Below, 10 crystals of space group P4/nmm that contain sulfur are listed together with their lattice parameter a and density. All values were obtained from calculations with PBE+D3(BJ) in the unnamed plane-wave code.

```
crystal  a (Å)  density (g/cm³)
Bi2S2O   3.950            7.651
CaBiS2F  3.925            5.211
NiS      3.729            4.828
MnS      3.499            4.486
ScBiS2O  3.770            5.609
BaBiS2F  4.134            5.840
SrBiS2F  4.025            5.589
PbSO     3.729            8.130
PtSO     3.594           10.688
CuS      3.706            4.873
```

No clear relation between the density and the lattice parameter a is apparent in this table.